This entry holds the elastic constant C33 and elastic constant C13 of 11 crystals that contain antimony, as calculated with rVV10 in the unnamed plane-wave code.

\begin{tabular}{lrr}
\hline
crystal & C33 (GPa) & C13 (GPa) \\
\hline
Sc5InSbN5 (P3m1) & 144 & 86.05 \\
ScGeSnSbSe5 (P3m1) & 67 & 27.82 \\
BiSbTeSe2 (R3m) & 47 & 25.88 \\
SbTe (P-3m1) & 46 & 25.83 \\
Sb2TeSe2 (R-3m) & 46 & 25.32 \\
GeSb2Se4 (R3m) & 46 & 25.12 \\
Bi5SbTe7Se2 (P3m1) & 44 & 24.86 \\
GeSb2S4 (R3m) & 43 & 24.10 \\
Sc2GeSb2Te7 (P3m1) & 56 & 23.19 \\
ScGeSb3S7 (P3m1) & 50 & 20.92 \\
ScSbTe2Se (R3m) & 49 & 19.87 \\
\hline
\end{tabular}

The elastic constant C33 is highest for Sc5InSbN5, with 144 GPa, and lowest for GeSb2S4, with 43 GPa. In this table I see no clear relation between elastic constant C33 and elastic constant C13.